Calculated values of Fermi velocity and formation energy for 6 crystals that contain silicon follow. Method: r2SCAN. Program: unnamed code.

| crystal | mean Fermi velocity (×10⁵ m/s) | formation energy (eV/atom) |
|---|---|---|
| Ta2SiGe (Pmmm) | 7.89 | -0.125 |
| NiSi (CsCl type) | 7.14 | -0.238 |
| NiPdSi2 (Pmm2) | 6.52 | -0.385 |
| HfSi2 (I4/mmm) | 6.08 | -0.282 |
| ZrVSi2 (Pmmm) | 4.15 | -0.326 |
| ZrMoSiN (R3m) | 3.15 | -0.583 |

- Formation energy and Fermi velocity tend to rise together: a higher formation energy mostly means a higher Fermi velocity.
- The tendency fails for HfSi2 compared with NiPdSi2: formation energy -0.282 eV/atom against -0.385 eV/atom, yet Fermi velocity 6.08 ×10⁵ m/s against 6.52 ×10⁵ m/s, so its Fermi velocity is lower despite its higher formation energy.
- The formation energy is highest for Ta2SiGe and lowest for ZrMoSiN, at -0.125 eV/atom and -0.583 eV/atom.